Crystals of four elements, calculated mean nearest-neighbour distance, formation energy and density of states near the Fermi level

This table covers 15 crystals of four elements. Listed are mean nearest-neighbour distance, formation energy and density of states near the Fermi level, calculated at the PBEsol level with Quantum ESPRESSO 7.5.

```
crystal     structure  mean nearest-neighbour distance (Å)  formation energy (eV/atom)  DOS within 0.2 eV of the Fermi level (states/eV per atom)
HfTiSi2Ge2         C2                                2.617                      −0.549                                                        0.3
ZrTiMoC         P-6m2                                2.345                      −0.258                                                        0.9
Ca2TiMoO6      P4/mmm                                2.068                      −2.820                                                        0.2
TiRu2BiO6          R3                                2.005                      −1.431                                                        0.5
ScAlSiO          R-3m                                2.108                      −1.452                                                        0.1
La2ZnNiSb4      P-4m2                                2.897                      −0.746                                                        0.3
Sr2TiMoO6        I4/m                                2.114                      −2.902                                                        0.3
InNi3AuBi        P3m1                                2.633                       0.026                                                        0.4
Ga2InAs2N        P3m1                                2.256                       0.007                                                        0.1
La2HfNiO6      P4/mmm                                2.096                      −2.880                                                        0.2
HfTiSiC           R3m                                2.297                      −0.761                                                        0.4
PdPtSiGe       Pmc2_1                                2.437                      −0.573                                                        0.3
TiTaAl5W       P4/mmm                                2.754                      −0.218                                                        0.6
TiIrRu2Si4         Pm                                2.456                      −0.562                                                        0.4
Ta2Nb2VN5       P-6m2                                2.176                      −1.340                                                        0.1
```

- At the top of the mean nearest-neighbour distance range is La2ZnNiSb4 with 2.897 Å. At the bottom is TiRu2BiO6 with 2.005 Å.
- The table shows a tendency for formation energy to be higher where mean nearest-neighbour distance is larger.
- La2ZnNiSb4 and Ga2InAs2N do not fit this pattern. Mean nearest-neighbour distance is larger for La2ZnNiSb4 (2.897 Å against 2.256 Å), while its formation energy is lower (−0.746 eV/atom against 0.007 eV/atom).
- Another exception: Sr2TiMoO6 has a larger mean nearest-neighbour distance than TiRu2BiO6 (2.114 Å versus 2.005 Å), while its formation energy is lower (−2.902 eV/atom versus −1.431 eV/atom).
- A similar mean nearest-neighbour distance does not mean a similar formation energy: ScAlSiO and Sr2TiMoO6 have 2.108 Å and 2.114 Å, but −1.452 eV/atom and −2.902 eV/atom.